The mean nearest-neighbour distance and surface energy given here for 6 films that contain indium were obtained by calculation, using SevenNet-l3i5 as implemented in SevenNet.

| crystal | crystal structure | film | mean nearest-neighbour distance (Å) | surface energy (J/m²) |
|---|---|---|---|---|
| TaInS2O2(100) | Cmmm | 6.8 Å | 2.08 | 0.5 |
| In2O3(0001) | R-3c | 9.7 Å | 2.10 | 1.0 |
| AlInTeC(11-20) | R3m | 7.2 Å | 2.22 | 0.5 |
| InP(110) | zinc blende | 6.3 Å | 2.56 | 0.6 |
| In2SbP(11-20) | R-3m | 6.0 Å | 2.73 | 0.4 |
| In5BiSb4(11-20) | R3m | 7.0 Å | 2.87 | 0.3 |

As a general tendency, the surface energy is lower where the mean nearest-neighbour distance is larger. Compare InP(110) with TaInS2O2(100). Although InP(110) has the larger mean nearest-neighbour distance (2.56 Å, against 2.08 Å for TaInS2O2(100)), its surface energy of 0.6 J/m² is higher than the 0.5 J/m² of TaInS2O2(100). The largest mean nearest-neighbour distance in the table belongs to In5BiSb4(11-20), at 2.87 Å. The smallest belongs to TaInS2O2(100), at 2.08 Å.